We calculated the minimum direct gap, ionisation energy and electron affinity of 15 films that contain antimony with r2SCAN in VASP. The results are collected in the table below. Before these calculations, the structures had been relaxed with PBEsol, which is a different method.

| crystal | crystal structure | film | minimum direct gap (eV) | ionisation energy (eV) | electron affinity (eV) |
|---|---|---|---|---|---|
| InBSbN(11-20) | P3m1 | 7.2 Å | 0.39 | 4.427 | 4.20 |
| LaSbTe(100) | – | 9 Å, Te at the surface | 0.33 | 4.483 | 4.16 |
| Ga2BSb2As(100) | Imm2 | 7.9 Å | 0.24 | 4.570 | 4.33 |
| In2BSb3(100) | Imm2 | 6.3 Å | 0.29 | 4.661 | 4.49 |
| AlGaInSb3(010) | Cm | 13.3 Å | 1.09 | 4.821 | 3.95 |
| In3SbAsP(010) | Imm2 | 10.9 Å | 0.83 | 4.865 | 4.04 |
| In2SbAs(010) | Cm | 20.1 Å | 0.65 | 4.875 | 4.22 |
| GaIn4Sb3As2(11-20) | R3m | 6.7 Å | 0.69 | 4.892 | 4.47 |
| Al2GaInSb4(010) | Cm | 11.0 Å | 0.98 | 4.893 | 4.15 |
| GaInSb2(11-20) | P3m1 | 8.9 Å | 1.42 | 4.955 | 3.82 |
| GaInSbP(11-20) | P3m1 | 6.3 Å | 0.84 | 5.072 | 4.64 |
| Al4GaSb4P(11-20) | R3m | 8.5 Å | 1.38 | 5.137 | 4.17 |
| GaSbP6(11-20) | R3m | 7.3 Å | 0.72 | 5.203 | 4.54 |
| GaBSb2(11-20) | R3m | 4.0 Å | 1.29 | 5.216 | 4.10 |
| Al2SbP(110) | – | 9 Å, P at the surface | 1.03 | 5.289 | 4.26 |

In general, the ionisation energy is higher where the minimum direct gap is larger, although there are exceptions. Compare AlGaInSb3(010) and GaSbP6(11-20). AlGaInSb3(010) has the larger minimum direct gap, 1.09 eV against 0.72 eV. Its ionisation energy, however, is lower: 4.821 eV against 5.203 eV. Likewise, GaInSb2(11-20) does not follow the tendency when set against Al2SbP(110). With 1.42 eV, GaInSb2(11-20) has the larger minimum direct gap, while Al2SbP(110) has 1.03 eV. The ionisation energy of GaInSb2(11-20), however, is lower: 4.955 eV, where Al2SbP(110) has 5.289 eV. If we take the 4 crystals that contain aluminium, their average minimum direct gap is 1.12 eV. The remaining crystals average 0.70 eV. GaInSb2(11-20) has the largest minimum direct gap, 1.42 eV. Ga2BSb2As(100) has the smallest, 0.24 eV.